Listed below are 7 sheets that contain selenium with their density of states near the Fermi level and net spin moment per atom, as obtained from LDA calculations in SIESTA 5.4.2. The calculations used structures previously relaxed with rev-vdW-DF2.

```json
[
  {"crystal": "MnPSe3", "form": "2 layers", "DOS within 0.2 eV of the Fermi level (states/eV per atom)": 0.4, "net moment per atom (μB)": 0.913},
  {"crystal": "Fe2TeSe", "form": "4 layers", "DOS within 0.2 eV of the Fermi level (states/eV per atom)": 0.9, "net moment per atom (μB)": 0.874},
  {"crystal": "Mn2TeSe", "form": "3 layers", "DOS within 0.2 eV of the Fermi level (states/eV per atom)": 0.7, "net moment per atom (μB)": 0.715},
  {"crystal": "NbFeSe2O2", "form": "2 layers", "DOS within 0.2 eV of the Fermi level (states/eV per atom)": 0.7, "net moment per atom (μB)": 0.496},
  {"crystal": "CrAsSe4", "form": "2 layers", "DOS within 0.2 eV of the Fermi level (states/eV per atom)": 0.5, "net moment per atom (μB)": 0.301},
  {"crystal": "CrPt3Se8", "form": "single layer", "DOS within 0.2 eV of the Fermi level (states/eV per atom)": 0.5, "net moment per atom (μB)": 0.214},
  {"crystal": "Fe2NiSe3", "form": "single layer", "DOS within 0.2 eV of the Fermi level (states/eV per atom)": 0.7, "net moment per atom (μB)": 0.014}
]
```

The data give no consistent trend of net spin moment per atom with density of states near the Fermi level.